### Calculated minimum direct gaps across crystals that contain oxygen

For 7 crystals that contain oxygen, we calculated minimum direct gaps with HSE06 as implemented in VASP, and the results are collected below. The geometries come from an earlier relaxation with PBEsol. The mean atomic mass column is not a result of the calculations but follows from the formula.

```
crystal           minimum direct gap (eV)  mean atomic mass (u)
SrHfO3 (R-3c)                        5.82                    63
YIn2Cu3O6 (C2/m)                     2.41                    50
HfTiO4 (P6_3)                        5.77                    48
TaAlO4 (Pnc2)                        5.46                    45
ScAlCu2O4 (P2/m)                     3.49                    33
Ti2CO2 (I-4m2)                       1.88                    28
NaBO2 (P2_1/c)                       5.96                    16
```

Looking at the minimum direct gap, NaBO2 sits at the top with 5.96 eV, while Ti2CO2 is at the bottom with 1.88 eV. In this table, the mean atomic mass and the minimum direct gap show no clear relation to each other.